## Work function and density of states near the Fermi level, calculated for films with (101) faces

This brief covers 12 films with (101) faces. Their work function and density of states near the Fermi level were calculated with LDA, run in CP2K. Before the calculations, the structures were relaxed using PBEsol.

| crystal | crystal structure | film | work function (eV) | DOS within 0.2 eV of the Fermi level (states/eV per atom) |
|---|---|---|---|---|
| Y2BiO2(101) | I4/mmm | 7.4 Å | 3.0 | 0.23 |
| Zr2Ga(101) | I4/mcm | 10.5 Å | 3.9 | 1.02 |
| Fe2B(101) | I4/mcm | 8.0 Å | 4.3 | 0.79 |
| VSb2(101) | I4/mcm | 8.4 Å | 4.5 | 0.81 |
| Al3Cu2(101) | I4/mmm | 8.2 Å | 4.5 | 0.38 |
| CaCo2As2(101) | I4/mmm | 3.7 Å | 4.6 | 0.79 |
| LaCo2P2(101) | I4/mmm | 3.5 Å | 4.7 | 0.95 |
| MnAl(101) | P4/mmm | 8.5 Å | 4.7 | 0.77 |
| LaMn2Si2(101) | I4/mmm | 11.1 Å | 4.8 | 0.79 |
| TlNi2S2(101) | I4/mmm | 10.7 Å | 5.0 | 0.91 |
| CoNiSi4(101) | P4/mmm | 9.2 Å | 5.2 | 0.23 |
| Cu3SO2(101) | – | 8 Å, S at the surface | 5.5 | 0.54 |

The data show no evident relation between the work function and the density of states near the Fermi level.